### Results for point defects in crystals that contain oxygen: change in volume per atom, distance to the site's neighbours and substitution energy

This memo covers 14 point defects in crystals that contain oxygen. For each one the table gives change in volume per atom, distance to the site's neighbours and substitution energy, as calculated with MACE-MPA-0 in MACE 0.3.16.

```
crystal,crystal structure,defect,change in volume (%),mean distance to neighbours (Å),substitution energy (eV)
ThSeO,P4/nmm,"As-doped, cell of 24 atoms",0.3,3.2815,2.3
La5YO9,R3,"N-doped, cell of 30 atoms",0.5,2.3678,4.6
Al2O3,R-3c,"Er-doped, cell of 40 atoms",3.7,2.1740,0.3
Zn3GaInO6,R3m,"Sn-doped, cell of 44 atoms",0.0,2.1432,0.1
Zr2SiGeO8,I-4,"Ta-doped, cell of 24 atoms",-2.8,2.1424,1.7
Zn2GeSnO6,R3,"In-doped, cell of 40 atoms",2.0,2.1006,0.1
AlInCdO4,Imma,"N-doped, cell of 28 atoms",0.7,2.0956,4.5
PbO2,Pbcn,"Sb-doped, cell of 24 atoms",-1.5,2.0431,-2.8
HfSiO4,Cmmm,"Sb-doped, cell of 24 atoms",5.5,2.0390,3.6
HfO2,P4_2/nmc,"Sn-doped, +0.75% biaxial strain in the (001) plane, cell of 24 atoms",0.1,2.0339,6.2
Al4Bi2O9,Pbam,"Ge-doped, cell of 30 atoms",-1.2,2.0188,0.4
TiSiGeSnO8,Imm2,"N-doped, cell of 36 atoms",0.4,1.8967,4.4
Zr3HfO8,Amm2,"Ti-doped, cell of 24 atoms",-2.3,1.8923,1.1
SiO2,P4_2/mnm,"Al-doped, cell of 24 atoms",1.1,1.8794,0.5
```

For change in volume per atom, the range runs from −2.8 % for Ta-doped Zr2SiGeO8 up to 5.5 % for Sb-doped HfSiO4. We could not find any clear link between change in volume per atom and substitution energy in these results.

We treat the defects as neutral and take the pure elements as the source and sink for exchanged atoms.